## Calculated values of mean nearest-neighbour distance and density of states near the Fermi level across films with (11-20) faces

Using PBEsol as implemented in SIESTA, we computed the mean nearest-neighbour distance and density of states near the Fermi level of 10 films with (11-20) faces. The table below summarizes these values.

| crystal | crystal structure | film | mean nearest-neighbour distance (Å) | DOS within 0.2 eV of the Fermi level (states/eV per atom) |
|---|---|---|---|---|
| CoNiAs2(11-20) | – | 7 Å, Co at the surface | 2.306 | 0.561 |
| NiTeSe(11-20) | P3m1 | 5.6 Å | 2.386 | 0.770 |
| AlNi(11-20) | – | 8 Å, Al at the surface | 2.441 | 0.577 |
| NbP(11-20) | WC type | 11.5 Å | 2.495 | 0.503 |
| PtRh(11-20) | R-3m | 5.4 Å | 2.606 | 2.027 |
| Ti2Nb(11-20) | – | 9 Å, Nb at the surface | 2.712 | 1.575 |
| Ti2Al(11-20) | – | 9 Å, Al at the surface | 2.787 | 1.325 |
| Ag(11-20) | R-3m | 7.1 Å | 2.818 | 0.254 |
| Sb(11-20) | R-3m | 17.3 Å | 2.868 | 0.305 |
| Y(11-20) | hcp | 7.2 Å | 3.399 | 1.836 |

The data give no clear sign that the mean nearest-neighbour distance depends on the density of states near the Fermi level in this set.